## Computed band gap and formation energy for crystals of space group C2 that contain nitrogen

Calculations with PBE in Quantum ESPRESSO gave the band gap and formation energy listed here for 9 crystals of space group C2 that contain nitrogen. The mean atomic mass came from the formula, not from the calculations.

| crystal | mean atomic mass (u) | band gap (eV) | formation energy (eV/atom) |
|---|---|---|---|
| YSc2Al2GaN6 | 32.2 | 1.223 | −1.1909 |
| ZrHf3Ta2N6 | 89.4 | 0.000 | −1.4797 |
| Zr2HfCN2 | 66.8 | 0.000 | −1.5345 |
| Zr6Hf2C3N5 | 63.1 | 0.000 | −1.5049 |
| Y2Sc4AlGa3In2N12 | 41.3 | 1.810 | −0.8857 |
| Al4N3F3 | 20.7 | 2.870 | −1.8910 |
| Ge3Sn3N8 | 49.0 | 0.402 | 0.2276 |
| ScGaN2 | 35.7 | 1.510 | −0.9073 |
| ScAlN2O8 | 19.0 | 3.928 | −1.1237 |

- On the whole, the band gap fell as the mean atomic mass rose, though not in every case.
- This did not hold for Y2Sc4AlGa3In2N12 and YSc2Al2GaN6. Y2Sc4AlGa3In2N12 had a higher mean atomic mass (41.3 u, against 32.2 u for YSc2Al2GaN6), and yet its band gap was larger: 1.810 eV against 1.223 eV.
- For the crystals that contain aluminium, 4 in all, the mean band gap came to 2.458 eV. The others averaged 0.382 eV.

Band gaps calculated with PBE are usually smaller than measured ones. The calculations gave no answer on whether each of these crystals can be made. Some have been described only on paper.